For 11 crystals that contain nitrogen, the table gives Fermi velocity and density of states near the Fermi level. The values come from r2SCAN calculations run in the unnamed plane-wave code. The structures used here had earlier been relaxed with PBE. The column of mean atomic mass is taken from the formulas alone.

```
crystal,structure,mean Fermi velocity (×10⁵ m/s),DOS within 0.2 eV of the Fermi level (states/eV per atom),mean atomic mass (u)
RuMoN2,R-3m,4.44,0.73,56.3
NbMoN2,R-3m,5.46,0.66,54.2
TaMoN2,R-3m,5.58,0.65,76.2
TiMoN2,R-3m,5.29,0.53,43.0
WMoN2,Imm2,5.95,0.51,77.0
WN,WC type,7.20,0.50,98.9
ZrNbN2,P-6m2,4.23,0.39,53.0
HfNbCN,R3m,6.68,0.33,74.4
HfTiCN,R3m,6.70,0.29,63.1
TaNbCN,R3m,8.10,0.27,75.0
ZrHfCN,R3m,8.80,0.23,73.9
```

Crystals with a higher density of states near the Fermi level mostly have a lower Fermi velocity. Compare TaMoN2 with ZrNbN2. TaMoN2 has the higher density of states near the Fermi level, 0.65 states/eV per atom against 0.39 states/eV per atom, and still its Fermi velocity of 5.58 ×10⁵ m/s is higher than the 4.23 ×10⁵ m/s of ZrNbN2. A mean density of states near the Fermi level of 0.28 states/eV per atom holds for the 4 crystals that contain carbon, against 0.57 states/eV per atom for the rest. The highest density of states near the Fermi level in the table belongs to RuMoN2, at 0.73 states/eV per atom, and the lowest to ZrHfCN, at 0.23 states/eV per atom.